Below are 14 nitrogen interstitials with their maximum shift of a host atom and defect formation energy, as calculated using MACE 0.3.16 with MACE-MPA-0.

```
crystal	crystal structure	defect	max. shift of a host atom (Å)	defect formation energy (eV)
Al5Ga2	R-3m	N interstitial, cell of 29 atoms	0.1	-1.30
LaGa2	P6/mmm	N interstitial, cell of 25 atoms	0.2	-0.95
NbN	WC type	N interstitial, cell of 55 atoms	0.6	5.69
InNi3	Cu3Au type	N interstitial, cell of 33 atoms	0.0	-0.60
HfTiN	Pmn2_1	N interstitial, cell of 25 atoms	0.1	-3.12
Sb	R-3m	N interstitial, cell of 33 atoms	0.7	2.15
TiSi	Cmmm	N interstitial, cell of 33 atoms	0.4	-0.74
Nb	bcc	N interstitial, cell of 33 atoms	0.4	-2.67
ZrN	NiAs type	N interstitial, cell of 37 atoms	0.7	6.16
Sc2GaIn2N5	R3m	N interstitial, cell of 31 atoms	0.6	2.10
PdPt3Si4	Pm	N interstitial, cell of 33 atoms	0.4	0.61
ScNi2	cubic Laves	N interstitial, cell of 25 atoms	0.5	0.04
ScAlN2	P3m1	N interstitial, cell of 37 atoms	0.8	1.81
SrMg2N2	P4mm	N interstitial, cell of 31 atoms	0.8	0.08
```

Of all entries, the N interstitial in ZrN has the highest defect formation energy at 6.16 eV, while the N interstitial in HfTiN has the lowest at -3.12 eV. Crystals with a larger maximum shift of a host atom mostly have a higher defect formation energy as well, though not in every case.

Against the tendency, the N interstitial in Nb shows a larger maximum shift of a host atom than the N interstitial in InNi3 (0.4 Å vs. 0.0 Å), while its defect formation energy is lower (-2.67 eV vs. -0.60 eV). Averaged over the 6 crystals that contain nitrogen, the defect formation energy is 2.12 eV, against -0.43 eV for the rest. Each defect is neutral, and its energy is given for atoms exchanged with the pure elements.